Calculated density of states near the Fermi level and work function of films that contain germanium

Calculations with PBEsol, run in GPAW 26.7.0 with local orbitals, provide the density of states near the Fermi level and work function of the 15 films that contain germanium listed below.

```
crystal	crystal structure	film	DOS within 0.2 eV of the Fermi level (states/eV per atom)	work function (eV)
Si3GeC2(11-20)	P3m1	9.8 Å	0.070	4.5
Pt4Si2GeSn(100)	–	10 Å, Sn at the surface	0.244	4.4
Ge2Sn3Pb(010)	Imm2	6.7 Å	0.335	4.5
Zr2Pt6Si3Ge(100)	–	7 Å, Zr at the surface	0.385	3.2
TiPt4Si2Ge(100)	–	10 Å, Ti at the surface	0.464	4.6
Ti2Si3Ge(100)	C2	8.4 Å	0.465	4.3
HfTiSi2Ge2(110)	F222	8.6 Å	0.518	4.1
GeSb3(0001)	–	15 Å, Ge at the surface	0.526	4.6
Ti2Pt6Si3Ge(100)	–	7 Å, Ti at the surface	0.528	4.7
TiTaSi2Ge2(110)	F222	6.3 Å	0.564	4.6
TaW2Si4Ge2(010)	Cm	4.6 Å	0.578	4.6
WSiGe(010)	Cm	6.9 Å	0.669	4.5
TiPtSiGe(100)	–	7 Å, Pt at the surface	0.695	5.0
NbGe2(0001)	P6_222	11.3 Å	0.760	4.3
Ti2SiGe(010)	C2/m	5.5 Å	0.900	4.1
```

Knowing the work function of a crystal in the table gives little indication of its density of states near the Fermi level. The density of states near the Fermi level is highest for Ti2SiGe(010), with 0.900 states/eV per atom, and lowest for Si3GeC2(11-20), with 0.070 states/eV per atom.